**Table of volume per atom, formation energy, maximum atomic spin moment and density for crystals of three elements**

Below are the volume per atom, formation energy, maximum atomic spin moment and density of 12 crystals of three elements. All values come from PBEsol calculations run in the unnamed code.

| crystal | structure | volume per atom (Å³) | formation energy (eV/atom) | max. spin moment of an atom (μB) | density (g/cm³) |
|---|---|---|---|---|---|
| Co2NiPt5 | I4/mmm | 13.543 | −0.052 | 1.9 | 17.66 |
| FeNiAu2 | P4/mmm | 14.150 | 0.160 | 3.0 | 14.92 |
| MnCo5Pt2 | I4/mmm | 11.884 | −0.043 | 2.8 | 12.92 |
| MnPtGe | P6_3/mmc | 14.447 | −0.271 | 3.4 | 12.36 |
| Zr2TaCo3 | Cm | 15.258 | −0.160 | 1.1 | 9.80 |
| TaAl2Co3 | Cm | 12.482 | −0.244 | 0.4 | 9.13 |
| V3Fe3Co2 | P-4m2 | 11.361 | −0.096 | 2.3 | 8.01 |
| MnNiSb6 | C2/m | 23.502 | −0.100 | 1.3 | 7.46 |
| MnIn2O4 | spinel | 13.035 | −1.524 | 3.9 | 6.34 |
| VSnO4 | Cmmm | 10.928 | −2.016 | 0.9 | 5.92 |
| Mn2ZnO6 | P-31m | 9.492 | −1.448 | 1.9 | 5.27 |
| Na3CrF6 | P-31c | 13.617 | −2.753 | 2.3 | 2.87 |

Of all the crystals listed, Co2NiPt5 has the highest density at 17.66 g/cm³, while Na3CrF6 has the lowest at 2.87 g/cm³. On the whole, the formation energy goes up with the density: where the density is higher, the formation energy is mostly higher too. The trend does not hold for MnPtGe and V3Fe3Co2. The density is 12.36 g/cm³ for MnPtGe and 8.01 g/cm³ for V3Fe3Co2, while the formation energy is −0.271 eV/atom for MnPtGe, which is lower than the −0.096 eV/atom of V3Fe3Co2. A further exception shows up for TaAl2Co3 and MnNiSb6. With 9.13 g/cm³ against 7.46 g/cm³, TaAl2Co3 has the higher density of the two, while its formation energy (−0.244 eV/atom) is lower than that of MnNiSb6 (−0.100 eV/atom).